The lattice parameter c and Poisson's ratio of crystals of the NiAs type

We look at the lattice parameter c and Poisson's ratio of 7 crystals of the NiAs type. The numbers are calculated, not measured. The method is SevenNet-0, and the program is SevenNet 0.13.0.

| crystal | c (Å) | Poisson's ratio |
|---|---|---|
| FePd | 8.541 | 0.34 |
| CoCu | 8.498 | 0.35 |
| ScTe | 7.000 | 0.34 |
| GaAs | 6.468 | 0.46 |
| WN | 5.829 | 0.35 |
| RhTe | 5.698 | 0.41 |
| NiTe | 5.269 | 0.45 |

Look at the lattice parameter c and the Poisson's ratio side by side. Where the lattice parameter c is larger, the Poisson's ratio is mostly lower. One exception is GaAs against RhTe. GaAs has the larger lattice parameter c (6.468 Å against 5.698 Å). Yet its Poisson's ratio is higher: 0.46 against 0.41.